The formation energy, density and volume per atom of 13 crystals that contain germanium were calculated with PET-OMAD-S, using UPET, and are given in the table. The mean atomic mass is fixed by the formula and is not a result of the runs.

```
crystal            formation energy (eV/atom)  density (g/cm³)  mean atomic mass (u)  volume per atom (Å³)
Mg2GeSnSe6 (R3)                        -0.572            5.110                 71.38                  23.2
Ge2SnPb (R3m)                           0.159            6.498                117.79                  30.1
Si2Ge2SnC (Cm)                          0.254            4.942                 55.36                  18.6
SiGe2Sb4 (P2_1/m)                       0.306            4.934                 94.34                  31.7
ScVSiGe (Pm)                           -0.582            5.250                 49.15                  15.5
Zn6GeSn (Pmm2)                          0.127            7.263                 72.95                  16.7
Zr2TaGe2C (P3m1)                        0.133            7.657                 86.78                  18.8
PtGeTeSe (P4/mmm)                      -0.136            9.491                118.57                  20.7
Pd2Ge (P-62m)                          -0.588           10.755                 95.16                  14.7
Ge4Sn (C2/m)                            0.029            5.433                 81.85                  25.0
SiGe2Sn (P3m1)                          0.075            4.904                 73.01                  24.7
Si8Ge6SnC (Cm)                          0.160            4.061                 49.45                  20.2
TaGe2Pb (P-4m2)                         0.676            7.795                133.35                  28.4
```

The density of Pd2Ge, 10.755 g/cm³, is the highest in the table. That of Si8Ge6SnC, 4.061 g/cm³, is the lowest. On the whole, mean atomic mass follows density: the higher the density, the higher the mean atomic mass, with exceptions. One exception: the density of ScVSiGe is higher than that of SiGe2Sn, 5.250 g/cm³ against 4.904 g/cm³, yet its mean atomic mass, 49.15 u, is lower than 73.01 u. The lower density of SiGe2Sn comes from a larger volume per atom (24.7 Å³, against 15.5 Å³ for ScVSiGe), which more than makes up for its heavier atoms. A further exception is Zn6GeSn versus SiGe2Sb4. Despite the higher density of Zn6GeSn, 7.263 g/cm³ against 4.934 g/cm³, its mean atomic mass is lower, 72.95 u against 94.34 u. Although its atoms are heavier, SiGe2Sb4 is less dense than Zn6GeSn. The reason is its larger volume per atom, 31.7 Å³ against 16.7 Å³. Crystals that contain silicon (5 of them) average 4.818 g/cm³ in density. The others average 7.500 g/cm³.